## Crystals of space group P6_3/mmc that contain magnesium: lattice parameter a and density

Listed here are 8 crystals of space group P6_3/mmc that contain magnesium with their lattice parameter a and density. The values come from calculations with WC, run in SIESTA. Only the formula is needed for the mean atomic mass, which is therefore not a result of the calculations.

\begin{tabular}{lrrr}
\hline
crystal & a (Å) & mean atomic mass (u) & density (g/cm³) \\
\hline
Li2MgPb & 4.92 & 61.35 & 4.46 \\
YMg2 & 3.32 & 45.84 & 2.93 \\
MgO & 3.52 & 20.15 & 2.95 \\
Mg2PtPb & 4.77 & 112.72 & 8.99 \\
MgGaAu2 & 4.40 & 121.99 & 11.19 \\
MgHfSi & 4.47 & 76.96 & 7.28 \\
Na2MgSn & 5.06 & 47.25 & 2.84 \\
LuMg2 & 3.25 & 74.53 & 5.04 \\
\hline
\end{tabular}

Across these crystals, mean atomic masses and lattice parameters a vary without evident connection. Of the crystals listed, Na2MgSn has the largest lattice parameter a, 5.06 Å, and LuMg2 the smallest, 3.25 Å.